### Calculated volume per atom and density for crystals of two elements

For 19 crystals of two elements, the table gives the volume per atom and density as calculated with MACE-MPA-0+D3(BJ) in MACE 0.3.16. The mean atomic mass does not come from the calculations. It follows from the formula.

| crystal | mean atomic mass (u) | volume per atom (Å³) | density (g/cm³) |
|---|---|---|---|
| H2O (I4_1/amd) | 6.0 | 6.7 | 1.49 |
| P3N5 (Imm2) | 20.4 | 9.2 | 3.69 |
| SiC (P6_3mc) | 20.0 | 10.3 | 3.22 |
| Ga2O3 (C2/m) | 37.5 | 10.7 | 5.81 |
| Nb2O5 (P2_1/m) | 38.0 | 13.4 | 4.71 |
| Y2O3 (C2/m) | 45.2 | 13.9 | 5.41 |
| SiO2 (Pna2_1) | 20.0 | 14.5 | 2.29 |
| SrO (CsCl type) | 51.8 | 15.2 | 5.64 |
| SnO2 (P3_221) | 50.2 | 15.8 | 5.27 |
| InN (zinc blende) | 64.4 | 15.8 | 6.75 |
| CdO (wurtzite) | 64.2 | 16.6 | 6.41 |
| TaAs2 (C2/m) | 110.3 | 17.6 | 10.38 |
| InF3 (ReO3 type) | 43.0 | 18.4 | 3.87 |
| ZnSb (Pbca) | 93.6 | 24.3 | 6.39 |
| CdCl2 (R-3m) | 61.1 | 24.7 | 4.10 |
| SiSn (Cm) | 73.4 | 26.4 | 4.62 |
| Ge5Sn3 (Pm) | 89.9 | 26.7 | 5.59 |
| InS (R-3m) | 73.4 | 27.1 | 4.50 |
| BiTe (P-3m1) | 168.3 | 34.2 | 8.18 |

Of all entries, TaAs2 shows the highest density (10.38 g/cm³), while H2O shows the lowest density (1.49 g/cm³). The density and the mean atomic mass mostly go up together in this table. Ga2O3 and InS break the tendency. The density is higher for Ga2O3 (5.81 g/cm³, against 4.50 g/cm³), while the mean atomic mass is lower for Ga2O3 (37.5 u, against 73.4 u). Density divides the mean atomic mass by the volume per atom. For InS the volume is 27.1 Å³, for Ga2O3 it is 10.7 Å³. This larger volume is why InS is the less dense of the two, even with its heavier atoms. We find a further counterexample in SrO and SiSn. The density of SrO is higher (5.64 g/cm³ compared with 4.62 g/cm³), but the mean atomic mass of SrO is lower than that of SiSn, at 51.8 u against 73.4 u. The volume per atom explains the result. For SiSn it is 26.4 Å³, for SrO only 15.2 Å³. Since density is the mean atomic mass divided by this volume, SiSn ends up less dense even though its atoms weigh more.